**Calculated lattice parameter b, mean nearest-neighbour distance and lattice parameter c: crystals of space group Ccce**

Calculated lattice parameter b, mean nearest-neighbour distance and lattice parameter c are given here for 9 crystals of space group Ccce. The method is PBEsol, and the program is GPAW 26.7.0.

```
crystal   b (Å)  mean nearest-neighbour distance (Å)  c (Å)
PtSi4     9.790                                 2.45   5.57
Al4Cu    10.873                                 2.45   5.52
Al4Pt    11.590                                 2.54   5.50
PtGe4    10.165                                 2.58   5.87
Ga4Ag    11.960                                 2.63   5.61
In4Cu    11.893                                 2.71   6.15
PdSn4    11.411                                 2.78   6.40
PtSn4    11.407                                 2.79   6.38
PtPb4    12.089                                 2.88   6.66
```

The mean nearest-neighbour distance rises steadily along PtSi4 2.45 Å, PtGe4 2.58 Å, PtSn4 2.79 Å, PtPb4 2.88 Å. In this series one element moves down its group. Crystals with a larger lattice parameter c mostly have a larger mean nearest-neighbour distance as well. The rule has exceptions. Compare PtSi4 with Al4Pt. The lattice parameter c of PtSi4 is larger: 5.57 Å against 5.50 Å. The mean nearest-neighbour distance of PtSi4 is smaller: 2.45 Å against 2.54 Å.